This entry lists 12 crystals of space group R3 together with their band gap and formation energy, which I obtained from PBEsol calculations in Quantum ESPRESSO. Mean atomic masses follow from the formulas and are given here only for comparison.

| crystal | mean atomic mass (u) | band gap (eV) | formation energy (eV/atom) |
|---|---|---|---|
| NbV2MoS6 | 48.3 | 0.00 | -0.9542 |
| AlGa5Sb3N3 | 65.2 | 0.00 | 0.1015 |
| Ga5SbAs4P2 | 69.3 | 0.00 | -0.1444 |
| Li2TaOsSe6 | 85.9 | 0.00 | -0.4940 |
| GaCuSn2O6 | 46.7 | 0.00 | -1.4488 |
| Li2Nb2Te3O3 | 63.0 | 0.00 | -1.2507 |
| AlCuSn2O6 | 42.4 | 0.00 | -1.7179 |
| InCuSn2O6 | 51.2 | 0.00 | -1.4286 |
| ZrTiMn2O6 | 34.5 | 1.35 | -2.5314 |
| GaCuSi2O6 | 28.5 | 0.32 | -2.0796 |
| GaAgSn2O6 | 51.1 | 0.00 | -1.4135 |
| CrCuSn2O6 | 44.9 | 0.00 | -1.4495 |

In this set the formation energy is lowest for ZrTiMn2O6 (-2.5314 eV/atom) and highest for AlGa5Sb3N3 (0.1015 eV/atom). On the whole, the formation energy is higher where the mean atomic mass is higher.

Li2TaOsSe6 does not fit this: its mean atomic mass is higher than that of AlGa5Sb3N3 (85.9 u against 65.2 u), yet its formation energy is lower (-0.4940 eV/atom against 0.1015 eV/atom). I get a mean formation energy of -1.6650 eV/atom for the 8 crystals that contain oxygen and -0.3728 eV/atom for the remaining ones. Along AlCuSn2O6 -1.7179 eV/atom, GaCuSn2O6 -1.4488 eV/atom, InCuSn2O6 -1.4286 eV/atom, each step down the group raises the formation energy.